# Crystals of four elements: calculated bulk modulus and formation energy

For 17 crystals of four elements, the bulk modulus and formation energy were calculated with SevenNet-0, using SevenNet 0.13.0. The results are given in the following table.

```
crystal             bulk modulus (GPa)  formation energy (eV/atom)
Ti2VCN2 (P-3m1)                  284.3                       -1.25
BeFeCoSi (F-43m)                 207.7                       -0.52
HfZn2GeO6 (R3)                   195.7                       -2.10
KNaTa2O6 (P4/mmm)                189.2                       -2.69
Fe2Ni2Pt3Rh (Cmmm)               176.1                       -0.14
Ta3Nb3As2P4 (Pmm2)               170.5                       -0.79
HfVMnOs (F-43m)                  170.2                       -0.28
YScInN3 (P3m1)                   151.2                       -1.12
ScAlIn2N4 (P3m1)                 138.3                       -0.67
Ba2RuSnO6 (Fm-3m)                137.6                       -1.96
MnFe2CoNi4 (Pmmm)                135.4                        0.01
YTi2CuO6 (Pmn2_1)                104.5                       -2.76
La4SeSO4 (P2/m)                   88.4                       -3.17
Sr2TiPbO6 (P4mm)                  81.6                       -2.41
Ba2InAgO4 (P4/mmm)                71.3                       -1.86
LiY3Zn2Pd2 (R-3m)                 57.9                       -0.42
KNaAg2Se2 (Cm)                    16.4                       -0.65
```

Within this set of crystals, the formation energy and the bulk modulus showed no clear connection. The highest bulk modulus in the table was found for Ti2VCN2 (284.3 GPa), the lowest for KNaAg2Se2 (16.4 GPa).